Data set: change in volume per atom and distance to the site's neighbours of point defects in crystals that contain tellurium

Each row of the table corresponds to one of 8 point defects in crystals that contain tellurium and gives its change in volume per atom and distance to the site's neighbours. The values were calculated with LDA using the unnamed plane-wave code.

| crystal | crystal structure | defect | change in volume (%) | mean distance to neighbours (Å) |
|---|---|---|---|---|
| La7PdRuTe2 | Cm | 25% Cl | -2.305 | 3.1556 |
| Pb3TeSe2 | C2/m | 25% As | -1.948 | 2.9455 |
| Mg2ZnCd2HgTe6 | C2 | 25% In | 1.487 | 2.8650 |
| Zn3BeCd4Te8 | Pm | Ga-doped, cell of 32 atoms | 1.077 | 2.7272 |
| MgSnTeS | R3m | Se-doped, cell of 52 atoms | 0.466 | 2.7241 |
| Cr5Te8 | C2/m | Fe-doped, cell of 26 atoms | -1.409 | 2.5856 |
| TaAu3Te2S2 | Cmm2 | As-doped, −0.8% biaxial strain in the (010) plane, cell of 32 atoms | 0.008 | 2.4989 |
| Hg6TeSe3S2 | P3m1 | N-doped, cell of 48 atoms | -1.676 | 2.1287 |

The change in volume per atom is largest for Mg2ZnCd2HgTe6 with 25% In, with 1.487 %, and smallest for La7PdRuTe2 with 25% Cl, with -2.305 %. In this table, the change in volume per atom and the distance to the site's neighbours show no clear relation to each other.